We calculated the maximum atomic spin moments of 15 crystals of two elements. The method was r2SCAN, and the program was VASP 6.6.1. The atomic positions and cell shapes were taken from a prior PBEsol relaxation. The mean atomic mass in the table comes from the formula alone. No calculation was needed for it.

```
crystal  structure  mean atomic mass (u)  max. spin moment of an atom (μB)
Ta7Fe6        R-3m                   123                               1.9
Mn2C        I4/mcm                    41                               1.7
Co7Pd         Fmmm                    65                               1.9
FeNi3         P2/m                    58                               2.9
ErPt5       P6/mmm                   190                               2.7
Fe4B3         C2/c                    37                               2.2
FeRu     CsCl type                    78                               2.9
CeAl4       I4/mmm                    50                               0.7
MnW      CsCl type                   119                               2.0
FeCo        P2_1/m                    57                               2.8
CoRh         Fd-3m                    81                               2.1
GaFe3     P6_3/mmc                    59                               2.5
Ti3Co5       Im-3m                    55                               1.8
MnS2         Fd-3m                    40                               3.1
Co3Cu5        P2/m                    62                               1.9
```

The data give no sign of a systematic connection between maximum atomic spin moment and mean atomic mass. The mean maximum atomic spin moment is 2.5 μB for the 6 crystals that contain iron. It is 2.0 μB for all other crystals listed.